**Calculated density and Fermi velocity of crystals of space group Cmmm**

Below are the density and Fermi velocity of 10 crystals of space group Cmmm. The values are results of PBE calculations carried out with Quantum ESPRESSO. Values of the mean atomic mass follow from the composition and were not obtained from the calculations. It is known that PBE slightly overestimates volumes compared with measurements. The densities are therefore slightly too low.

| crystal | density (g/cm³) | mean Fermi velocity (×10⁵ m/s) | mean atomic mass (u) |
|---|---|---|---|
| NbRe | 14.229 | 6.90 | 139.6 |
| TaW | 17.806 | 6.33 | 182.4 |
| HfMo | 12.408 | 5.29 | 137.2 |
| MnMo | 9.097 | 4.38 | 75.4 |
| Ta3Ga | 14.486 | 4.08 | 153.1 |
| ZrVSi2 | 5.330 | 3.88 | 49.6 |
| HfVSi2 | 7.762 | 3.84 | 71.4 |
| TiVSi2 | 4.661 | 3.34 | 38.7 |
| CoCu2Ag | 9.239 | 3.06 | 73.5 |
| Ni3Cu | 8.881 | 2.73 | 59.9 |

- Crystals with a higher Fermi velocity mostly also have a higher mean atomic mass.
- One exception is ZrVSi2. Its Fermi velocity is higher than that of CoCu2Ag (3.88 ×10⁵ m/s against 3.06 ×10⁵ m/s), but its mean atomic mass, 49.6 u, is lower than that of CoCu2Ag, 73.5 u.
- The Fermi velocity does not change monotonically along TiVSi2 3.34 ×10⁵ m/s, ZrVSi2 3.88 ×10⁵ m/s, HfVSi2 3.84 ×10⁵ m/s, although only one element is replaced by the members of its group.